Computed values of the formation energy and density are given for 10 crystals that contain niobium. We used PET-OMAD-S within UPET.

```
crystal,structure,formation energy (eV/atom),density (g/cm³)
Li3NbTe2S2,Cmm2,-0.872,2.948
Ta2Nb3MoC6,P3m1,-0.528,10.305
NbSi7Ge4C4,P3m1,0.194,4.462
Nb4AsP3,Fdd2,-1.002,7.006
NbMo,Imm2,-0.082,9.603
Hf2NbN3,Cmcm,-1.697,12.250
Nb3Sn,Cu3Au type,-0.105,9.044
Ta3NbC2,C2/m,-0.629,13.379
Nb2MoN3,P-62m,-1.018,8.770
TiNbCu6,Pmm2,-0.021,8.537
```

In this set, the density does not follow the formation energy in any clear way. NbSi7Ge4C4 has the highest formation energy in the table, at 0.194 eV/atom. Hf2NbN3 has the lowest, at −1.697 eV/atom. Whether every crystal here can be made is not settled by such calculations. Some of them are known only on paper.